Crystals that contain tungsten: volume per atom, density, Debye temperature and Poisson's ratio

This screening covers 9 crystals that contain tungsten. For each crystal, the volume per atom, density, Debye temperature and Poisson's ratio were computed at the PBEsol level using Quantum ESPRESSO 7.5.

| crystal | structure | volume per atom (Å³) | density (g/cm³) | elastic Debye temperature (K) | Poisson's ratio |
|---|---|---|---|---|---|
| Zr2WSi2 | P4/mbm | 16.7 | 8.4 | 490.9 | 0.229 |
| NiW3 | Cu3Au type | 14.4 | 17.6 | 313.6 | 0.360 |
| WO3 | P4/nmm | 13.9 | 6.9 | 521.7 | 0.272 |
| TaWN | P4/nmm | 12.3 | 17.1 | 479.8 | 0.267 |
| CrW3 | Fm-3m | 14.6 | 17.1 | 394.6 | 0.299 |
| WSiAs | P4/nmm | 15.2 | 10.4 | 383.8 | 0.302 |
| TaW2C3 | P-6m2 | 10.6 | 15.3 | 598.5 | 0.234 |
| WSe3 | P6/mmm | 31.7 | 5.5 | 250.0 | 0.282 |
| TaW7 | Pm-3 | 16.2 | 18.9 | 340.5 | 0.318 |

Of all crystals listed, NiW3 has the highest Poisson's ratio (0.360). Zr2WSi2 has the lowest Poisson's ratio (0.229). Crystals with a higher Poisson's ratio tend to have a lower Debye temperature. The trend is not strict. WSiAs and WSe3 run against this trend. WSiAs has the higher Poisson's ratio (0.302 against 0.282). Yet its Debye temperature is higher, at 383.8 K against 250.0 K.